Crystals with the cubic perovskite structure that contain fluorine: transverse speed of sound, longitudinal speed of sound, shear modulus and lattice parameter a

For 13 crystals with the cubic perovskite structure that contain fluorine, transverse speed of sound, longitudinal speed of sound, shear modulus and lattice parameter a were calculated with PBEsol using VASP 6.6.1. The results are listed below.

\begin{tabular}{lrrrr}
\hline
crystal & transverse speed of sound (km/s) & longitudinal speed of sound (km/s) & shear modulus (GPa) & a (Å) \\
\hline
CsSrF3 & 2.2 & 4.1 & 21.2 & 4.7444 \\
CsSnF3 & 1.9 & 3.8 & 17.8 & 4.7103 \\
CsHgF3 & 1.6 & 3.5 & 17.7 & 4.5790 \\
CsCdF3 & 2.2 & 4.2 & 26.5 & 4.4710 \\
RbCaF3 & 2.9 & 5.1 & 28.3 & 4.4413 \\
CsMnF3 & 2.5 & 4.7 & 31.4 & 4.3006 \\
NaAgF3 & 1.8 & 4.6 & 12.7 & 4.2692 \\
ZnTlF3 & 2.0 & 4.1 & 32.1 & 4.1170 \\
KZnF3 & 3.0 & 5.7 & 36.6 & 4.0583 \\
KCoF3 & 2.8 & 5.7 & 31.9 & 4.0276 \\
KNiF3 & 3.2 & 6.0 & 42.0 & 4.0000 \\
BaLiF3 & 3.0 & 5.2 & 47.8 & 3.9549 \\
LiMgF3 & 4.1 & 7.3 & 42.8 & 3.8623 \\
\hline
\end{tabular}

The table shows a tendency for longitudinal speed of sound to be lower where lattice parameter a is larger. Compare RbCaF3 and ZnTlF3: RbCaF3 has the larger lattice parameter a (4.4413 Å, 4.1170 Å), yet its longitudinal speed of sound of 5.1 km/s is higher than that of ZnTlF3, 4.1 km/s. Averaged over the 5 crystals that contain caesium, lattice parameter a is 4.5611 Å. Over the other crystals it is 4.0913 Å.